# Calculated values of band gaps across crystals that contain oxygen

Using PBE as implemented in GPAW 26.7.0, we computed the band gaps of 8 crystals that contain oxygen. The table below summarizes these values. Before these calculations, the structures had been relaxed with PBEsol. No calculation is needed for the mean atomic mass, which follows from the formula of each crystal.

```
crystal               band gap (eV)  mean atomic mass (u)
ScHf2TaO8 (I-4)                3.77                    59
LiTi2InO6 (R3)                 3.42                    31
KNbO3 (Amm2)                   1.81                    36
CeTeO (half-Heusler)           0.72                    95
TaV2BiO10 (P4)                 0.55                    47
SiGePb2O8 (Pm)                 0.26                    54
GePbO4 (Pmn2_1)                0.17                    57
Ce2YScO6 (P3m1)                0.00                    51
```

Sorting the crystals by mean atomic mass brings no visible order to their band gap. The values of the band gap span from 0.00 eV, found for Ce2YScO6, to 3.77 eV, found for ScHf2TaO8. Band gaps calculated with PBE are usually smaller than measured ones.